This table holds 10 point defects in crystals that contain gallium. Its columns give the distance to the site's neighbours and change in volume per atom. All values came from PET-OMat-S calculations in UPET 0.3.1.

| crystal | crystal structure | defect | mean distance to neighbours (Å) | change in volume (%) |
|---|---|---|---|---|
| GaInS3 | R32 | Cl-doped, cell of 30 atoms | 3.02 | 2.984 |
| GaInO3 | R32 | Sn-doped, cell of 40 atoms | 2.12 | 0.045 |
| MnGaCo2 | Heusler | Fe-doped, cell of 32 atoms | 2.46 | 0.386 |
| GaIn5P6 | P3m1 | 6.67% Sn | 2.55 | 0.217 |
| GaN | zinc blende | B-doped, cell of 32 atoms | 1.66 | −3.774 |
| Ga2InAsP2 | P3m1 | Ge-doped, cell of 24 atoms | 2.50 | 1.115 |
| AlGa3PN3 | P3m1 | 16.7% Si | 2.00 | −0.914 |
| Ga4SbAs2P | I-4 | Ge-doped, cell of 32 atoms | 2.45 | −1.462 |
| BaGa2H2 | P-3m1 | Si-doped, cell of 30 atoms | 1.57 | −0.739 |
| GaInAsP | R3m | 25% Cd | 2.60 | 2.449 |

Cl-doped GaInS3 had the largest distance to the site's neighbours in the table, 3.02 Å. Si-doped BaGa2H2 had the smallest, 1.57 Å. Change in volume per atom and distance to the site's neighbours tended to rise together. A larger change in volume per atom usually came with a larger distance to the site's neighbours. The tendency failed for Si-doped BaGa2H2 and Ge-doped Ga4SbAs2P. Si-doped BaGa2H2 had a larger change in volume per atom (−0.739 % against −1.462 %). But its distance to the site's neighbours of 1.57 Å was smaller than the 2.45 Å of Ge-doped Ga4SbAs2P. Among the crystals that contain indium, 5 in all, the distance to the site's neighbours averaged 2.56 Å. The remaining crystals averaged 2.03 Å.